Calculated ionisation energy and minimum direct gap are given for 12 films that contain gallium, using HSE06@PBE as implemented in GPAW. The structures used here come from relaxations with PBEsol.

| crystal | crystal structure | film | ionisation energy (eV) | minimum direct gap (eV) |
|---|---|---|---|---|
| AlGaIn2As4(010) | Cm | 10.4 Å | 5.4 | 1.6 |
| Al2GaAs3(100) | I-4m2 | 8.0 Å | 5.6 | 2.3 |
| Ga3As2P(100) | Imm2 | 5.9 Å | 5.5 | 1.4 |
| GaInO3(0001) | R-3 | 4.7 Å | 6.6 | 3.0 |
| Ga3AsP2(100) | Cmc2_1 | 5.8 Å | 5.9 | 2.1 |
| La2AlGaO6(100) | I4/m | 10.8 Å | 7.3 | 5.0 |
| GaAlP2(110) | I-42d | 3.9 Å | 6.3 | 2.9 |
| GaSb(10-10) | – | 11 Å, Sb at the surface | 4.7 | 1.2 |
| GaN(110) | zinc blende | 6.4 Å | 6.7 | 2.9 |
| Ga2AsP(010) | Cm | 11.7 Å | 5.6 | 2.3 |
| GaAlAs2(11-20) | R3m | 8.0 Å | 5.5 | 2.1 |
| Al4GaP5(100) | Imm2 | 7.7 Å | 6.2 | 2.1 |

Ionisation energies range from 4.7 eV for GaSb(10-10) to 7.3 eV for La2AlGaO6(100). Where the minimum direct gap is larger, the ionisation energy is usually higher too. This does not hold for Al2GaAs3(100) and Al4GaP5(100): Al2GaAs3(100) has the larger minimum direct gap (2.3 eV against 2.1 eV), but its ionisation energy is lower (5.6 eV against 6.2 eV). On average, ionisation energy is 5.6 eV for the 6 crystals that contain arsenic and 6.3 eV for the rest.